### Calculated outward shift of the neighbours, defect formation energy and maximum shift of a host atom in tantalum vacancies

Calculated outward shift of the neighbours, defect formation energy and maximum shift of a host atom are given here for 8 tantalum vacancies. The method is PET-MAD-S 1.6, and the program is UPET 0.3.1.

\begin{tabular}{lrrrrr}
\hline
crystal & crystal structure & defect & mean outward shift of neighbours (Å) & defect formation energy (eV) & max. shift of a host atom (Å) \\
\hline
Ta3NbC4 & I4/mmm & Ta vacancy (site 2 of 2), cell of 31 atoms & 0.002 & 3.981 & 0.10 \\
Ta2Nb3N5 & P-6m2 & Ta vacancy, cell of 39 atoms & 0.099 & 2.998 & 0.14 \\
Ta2WMoP4 & Amm2 & Ta vacancy (site 1 of 2), cell of 23 atoms & -0.055 & 2.319 & 0.07 \\
TaAs2 & C2/m & Ta vacancy, cell of 35 atoms & -0.027 & 2.290 & 0.18 \\
Ti3TaSi4 & Pmmm & Ta vacancy, cell of 31 atoms & -0.096 & 1.261 & 0.15 \\
Ta5As4 & I4/m & Ta vacancy (13-fold site), cell of 26 atoms & -0.022 & 0.880 & 0.15 \\
TaW2N3 & P-6m2 & Ta vacancy, cell of 23 atoms & 0.068 & -0.423 & 0.07 \\
TaN & WC type & Ta vacancy, cell of 35 atoms & 0.099 & -1.244 & 0.15 \\
\hline
\end{tabular}

The crystals the Ta vacancy in Ta2WMoP4 and the Ta vacancy in TaAs2 have nearly the same defect formation energy, 2.319 eV and 2.290 eV. Their maximum shift of a host atom differs clearly, with 0.07 Å for the Ta vacancy in Ta2WMoP4 and 0.18 Å for the Ta vacancy in TaAs2. In this table the defect formation energy and the maximum shift of a host atom show no clear relation.